Mean nearest-neighbour distance, formation energy and density of states at the Fermi level of crystals that contain iridium

This table lists the mean nearest-neighbour distance, formation energy and density of states at the Fermi level of 6 crystals that contain iridium, calculated with PBE in GPAW 26.7.0.

```
crystal         structure  mean nearest-neighbour distance (Å)  formation energy (eV/atom)  DOS at the Fermi level (states/eV per atom)
PtIrSi2            Pmn2_1                               2.4190                       −0.70                                         0.13
NiIrSi2            Pmn2_1                               2.3699                       −0.61                                         0.17
LiMg2In2Ir3         P-4m2                               2.7530                       −0.30                                         0.26
CoIrSi2            Pmn2_1                               2.3380                       −0.57                                         0.44
TiIrSi2            Pmn2_1                               2.4852                       −0.56                                         0.60
NiIrSi       half-Heusler                               2.4038                        0.02                                         0.82
```

The density of states at the Fermi level ranges from 0.13 states/eV per atom for PtIrSi2 to 0.82 states/eV per atom for NiIrSi. As a tendency, the density of states at the Fermi level is higher for crystals whose formation energy is higher. The tendency does not hold for LiMg2In2Ir3 and CoIrSi2. Although the formation energy of LiMg2In2Ir3 is higher (−0.30 eV/atom compared with −0.57 eV/atom), its density of states at the Fermi level, 0.26 states/eV per atom, is lower than that of CoIrSi2, 0.44 states/eV per atom.